### Computed heat capacity at 300 K, density and c-axis thermal expansion coefficient at 300 K across crystals of space group P3m1

The table lists heat capacity at 300 K, density and c-axis thermal expansion coefficient at 300 K for 6 crystals of space group P3m1, all calculated with PBEsol in VASP.

| crystal | isobaric heat capacity at 300 K (J/(K·mol of atoms)) | density (g/cm³) | c-axis thermal expansion coefficient at 300 K (×10⁻⁶/K) |
|---|---|---|---|
| Ga2AsP | 23 | 4.78 | 5.6 |
| Al2GaSb3 | 23 | 4.65 | 4.8 |
| AlInSbP | 23 | 4.54 | 3.6 |
| GaBP2 | 19 | 3.80 | 3.4 |
| Al3SbP2 | 22 | 3.16 | 2.6 |
| AlB2N3 | 12 | 3.40 | 1.3 |

Where the density is higher, the c-axis thermal expansion coefficient at 300 K tends to be larger as well. Against the trend, AlB2N3 has a c-axis thermal expansion coefficient at 300 K of 1.3 ×10⁻⁶/K, smaller than the 2.6 ×10⁻⁶/K of Al3SbP2, even though its density of 3.40 g/cm³ is higher than the 3.16 g/cm³ of Al3SbP2.